For 9 point defects in crystals that contain tin, the substitution energy and distance to the site's neighbours were calculated with rev-vdW-DF2 using VASP, and the results are collected in the table below.

| crystal | crystal structure | defect | substitution energy (eV) | mean distance to neighbours (Å) |
|---|---|---|---|---|
| SnTeSe | – | In-doped, sheet, cell of 24 atoms | -0.09 | 2.8842 |
| PtSn2Se5S | P3m1 | I-doped, cell of 36 atoms | 0.17 | 2.7526 |
| SnSe2 | CdI2 type | Pd-doped, cell of 27 atoms | 0.17 | 2.5575 |
| PtSn2S6 | C2/m | Br-doped, cell of 27 atoms | 0.40 | 2.7984 |
| Sn2SeS3 | P3m1 | Te-doped, cell of 36 atoms | 0.82 | 2.8956 |
| GeSn2Se6 | P-3m1 | Bi-doped, cell of 36 atoms | 0.86 | 2.8542 |
| SnO | P4/nmm | Cd-doped, cell of 32 atoms | 1.06 | 2.3272 |
| NbSnS4 | P3m1 | Cr-doped, cell of 24 atoms | 1.41 | 2.4445 |
| SnCl2 | Pnma | Au-doped, cell of 24 atoms | 3.23 | 2.9075 |

At 2.9075 Å, the distance to the site's neighbours of Au-doped SnCl2 exceeds that of every other entry, and at 2.3272 Å, the distance to the site's neighbours of Cd-doped SnO is below all the rest. No clear relationship between the substitution energy and the distance to the site's neighbours emerges from this table. The defects are neutral, and their energies are for atoms exchanged with the pure elements.